# Bulk modulus, formation energy and Young's modulus computed for crystals that contain hafnium

This table holds bulk modulus, formation energy and Young's modulus for 10 crystals that contain hafnium, each obtained from PET-OMat-S calculations run in UPET 0.3.1.

| crystal | bulk modulus (GPa) | formation energy (eV/atom) | Young's modulus (GPa) |
|---|---|---|---|
| ZrHfN2 (P4/nmm) | 244.9 | −1.81 | 336.3 |
| Hf3Ti4N7 (Immm) | 252.9 | −1.78 | 360.9 |
| Hf4NbN5 (I4/mmm) | 261.5 | −1.65 | 331.7 |
| HfTaNb4N6 (P3m1) | 263.8 | −1.07 | 250.5 |
| ZrHf4C5 (I4/mmm) | 231.5 | −0.99 | 400.6 |
| Zr3HfSi4 (Pm) | 140.7 | −0.91 | 216.8 |
| HfTiC2 (C2/m) | 233.8 | −0.89 | 385.7 |
| HfAlB4 (Pmmm) | 199.4 | −0.45 | 335.4 |
| HfCrAs4 (Cm) | 121.4 | −0.34 | 150.3 |
| HfSi3C4 (P3m1) | 178.5 | −0.11 | 164.9 |

- Where the formation energy is higher, the bulk modulus is usually lower.
- HfTaNb4N6 and ZrHfN2 go against this: HfTaNb4N6 has the higher formation energy (−1.07 eV/atom against −1.81 eV/atom), yet its bulk modulus is higher, 263.8 GPa against 244.9 GPa.
- Likewise, HfAlB4 has a higher formation energy than Zr3HfSi4, with −0.45 eV/atom against −0.91 eV/atom, but a higher bulk modulus, with 199.4 GPa against 140.7 GPa.
- The formation energy ranges from −1.81 eV/atom for ZrHfN2 to −0.11 eV/atom for HfSi3C4.
- 4 entries contain nitrogen. Their formation energy averages −1.58 eV/atom, compared with −0.61 eV/atom for the others.